Crystals that contain germanium: shear modulus, volume per atom and formation energy

So far, 9 crystals that contain germanium have been calculated with PET-OMat-S in UPET 0.3.1, and their shear modulus, volume per atom and formation energy are listed in the table.

```
crystal        structure  shear modulus (GPa)  volume per atom (Å³)  formation energy (eV/atom)
Sr2Au3PdGe4   I2_12_12_1                   22                 21.71                      −0.549
Co3RuSi3Ge            R3                   94                 11.89                      −0.488
SiGe2SnS8             C2                   13                 25.70                      −0.356
TiTaSiGe            Pmmn                   55                 15.97                      −0.336
NbWSi2Ge2           Cmmm                  125                 15.08                      −0.218
Cd2Ge2BiAs2P          C2                   22                 27.67                      −0.004
Ru6SiGe           P4/mmm                   38                 13.88                       0.125
Si6GeSn2C3            Cm                   46                 17.63                       0.353
GeSn6C                Cm                   17                 29.30                       0.389
```

In general, the shear modulus is lower where the volume per atom is larger, with some exceptions. For TiTaSiGe and Ru6SiGe, things go the other way: TiTaSiGe leads in volume per atom with 15.97 Å³ against 13.88 Å³, but its shear modulus is higher, at 55 GPa compared with 38 GPa. The highest shear modulus in the table belongs to NbWSi2Ge2, at 125 GPa, and the lowest to SiGe2SnS8, at 13 GPa. The 6 crystals that contain silicon have a mean shear modulus of 62 GPa, and the others one of 20 GPa.

From calculations of this kind alone, it cannot be said whether every one of these crystals can be made. Some exist only on paper.